Table of band gap, density and volume per atom for crystals that contain scandium

This table collects the band gap, density and volume per atom of 11 crystals that contain scandium. The values come from TPSS calculations carried out in VASP. The mean atomic mass follows directly from each formula and is not a calculated quantity.

| crystal | structure | band gap (eV) | density (g/cm³) | volume per atom (Å³) | mean atomic mass (u) |
|---|---|---|---|---|---|
| ScN | zinc blende | 2.445 | 3.34 | 14.67 | 29.5 |
| ScInN2 | R-3m | 1.916 | 6.40 | 12.18 | 46.9 |
| YScInN3 | P3m1 | 1.200 | 6.19 | 12.99 | 48.5 |
| ScTlS2 | P6_3/mmc | 0.952 | 5.62 | 23.14 | 78.4 |
| ScAlN2 | R-3m | 0.780 | 4.17 | 9.96 | 25.0 |
| Y2ScInN4 | Pmmm | 0.692 | 6.03 | 13.54 | 49.2 |
| Sc3AlN4 | R-3m | 0.257 | 4.22 | 10.72 | 27.2 |
| ScInHgC2 | P-4m2 | 0.000 | 7.08 | 18.03 | 76.9 |
| ScN | rock salt | 0.000 | 4.26 | 11.49 | 29.5 |
| ScRu | CsCl type | 0.000 | 7.46 | 16.26 | 73.0 |
| ScAgO3 | P6_3cm | 0.000 | 5.33 | 12.52 | 40.2 |

- The largest volume per atom in the table belongs to ScTlS2 (23.14 Å³), the smallest to ScAlN2 (9.96 Å³).
- Where the volume per atom is larger, the mean atomic mass is mostly higher too.
- ScN (zinc blende) and ScInN2 depart from this. ScN (zinc blende) has the larger volume per atom (14.67 Å³ against 12.18 Å³), yet its mean atomic mass is lower (29.5 u against 46.9 u).
- Averaged over the 7 crystals that contain nitrogen, the volume per atom is 12.22 Å³. The remaining crystals average 17.49 Å³.